## Crystals that contain indium: volume per atom and band gap

Calculations with PBEsol+D3(BJ) in SIESTA gave the volume per atom and band gap of 13 crystals that contain indium, which are collected in the table. The column for mean atomic mass is obtained from the formula of each crystal and not from the calculations.

| crystal | volume per atom (Å³) | band gap (eV) | mean atomic mass (u) |
|---|---|---|---|
| In4Sb2AsP (Pm) | 30.04 | 0.00 | 101.09 |
| AlIn2SbAs2 (Imm2) | 28.03 | 0.16 | 88.04 |
| AlInSbAs (P-4m2) | 28.09 | 0.19 | 84.62 |
| GaIn4Sb5 (Imm2) | 32.76 | 0.00 | 113.78 |
| CsInF3 (Fm-3m) | 19.83 | 2.34 | 60.94 |
| Sr2In2O5 (Ima2) | 15.35 | 1.06 | 53.88 |
| AlIn4Sb5 (Imm2) | 32.81 | 0.18 | 109.51 |
| GaInO3 (R3c) | 11.02 | 1.60 | 46.51 |
| InN (zinc blende) | 15.56 | 0.00 | 64.41 |
| GaIn3O6 (R3) | 11.94 | 1.23 | 51.02 |
| AlInP2 (R3m) | 22.59 | 1.24 | 50.94 |
| Ga2InP3 (Imm2) | 21.56 | 1.43 | 57.86 |
| Al5InN6 (P31m) | 11.06 | 3.21 | 27.81 |

The data indicate that a lower mean atomic mass is usually found alongside a larger band gap. CsInF3 and GaIn3O6 do not follow the tendency. The band gap is 2.34 eV for CsInF3 and 1.23 eV for GaIn3O6, so larger for CsInF3, while the mean atomic mass of CsInF3 (60.94 u) is higher than that of GaIn3O6 (51.02 u). With PBEsol+D3(BJ), calculated band gaps tend to fall below the measured values. The calculations do not establish that every one of these crystals can be produced. Some of them exist only on paper.